**Point defects in crystals that contain selenium and their change in volume per atom and maximum atomic spin moment**

Below are the change in volume per atom and maximum atomic spin moment of 7 point defects in crystals that contain selenium. All values were calculated with PBE+D3(BJ) using the unnamed plane-wave code.

```
crystal	crystal structure	defect	change in volume (%)	max. spin moment of an atom (μB)
Al4Se3S	P3m1	25% As	0.558	0.14
Sn4Se3S5	Cm	P-doped, cell of 24 atoms	-1.421	0.27
SnSeS	P3m1	N-doped, cell of 36 atoms	-1.699	0.58
VWSe2S2	P3m1	25% As	-0.012	0.64
Sb2Te2Se	R-3m	12.5% Ti	-1.655	0.68
VPtTe2Se2	Pm	As-doped, cell of 24 atoms	-0.056	1.05
W2SeS3	C2/m	Fe-doped, cell of 24 atoms	-0.447	1.77
```

We see no clear relation between the maximum atomic spin moment and the change in volume per atom in this table. The change in volume per atom is largest for Al4Se3S with 25% As and smallest for N-doped SnSeS, with values of 0.558 % and −1.699 %.